Here we consider 10 crystals that contain silicon and report their longitudinal speed of sound, heat capacity at 300 K, mean nearest-neighbour distance and Young's modulus, which were calculated at the PET-OMAD-S level with UPET.

| crystal | structure | longitudinal speed of sound (km/s) | isobaric heat capacity at 300 K (J/(K·mol of atoms)) | mean nearest-neighbour distance (Å) | Young's modulus (GPa) |
|---|---|---|---|---|---|
| TiSi3O8 | Cmmm | 10.812 | 15.7 | 1.7925 | 426.13 |
| SiC | zinc blende | 11.723 | 13.7 | 1.8870 | 406.77 |
| Si3GeC4 | P-43m | 10.338 | 14.5 | 1.9014 | 390.12 |
| ZrSiO | P4/nmm | 7.487 | 21.3 | 2.2295 | 273.68 |
| HfRuSi | Pnma | 5.255 | 22.9 | 2.5325 | 228.28 |
| LaCo2Si2 | I4/mmm | 5.927 | 22.5 | 2.4249 | 202.12 |
| Hf2SiGeS2 | P-4m2 | 5.261 | 22.8 | 2.5994 | 201.14 |
| ZrHfNi4Si4 | Cmmm | 5.801 | 22.2 | 2.3711 | 173.54 |
| LuPd2Si2 | I4/mmm | 4.586 | 23.5 | 2.5030 | 114.66 |
| Si3Sn | Fmm2 | 5.542 | 21.5 | 2.4172 | 77.41 |

At one end of the range stands LuPd2Si2, with a heat capacity at 300 K of 23.5 J/(K·mol of atoms), and at the other SiC, with 13.7 J/(K·mol of atoms). A higher longitudinal speed of sound generally goes along with a lower heat capacity at 300 K in this set. Not every pair follows this pattern. Although LaCo2Si2 has a higher longitudinal speed of sound than Si3Sn, 5.927 km/s versus 5.542 km/s, its heat capacity at 300 K of 22.5 J/(K·mol of atoms) is higher than that of Si3Sn, which is 21.5 J/(K·mol of atoms). If we separate the 3 crystals that contain hafnium from the rest, their mean heat capacity at 300 K is 22.6 J/(K·mol of atoms), against 19.0 J/(K·mol of atoms) for the others.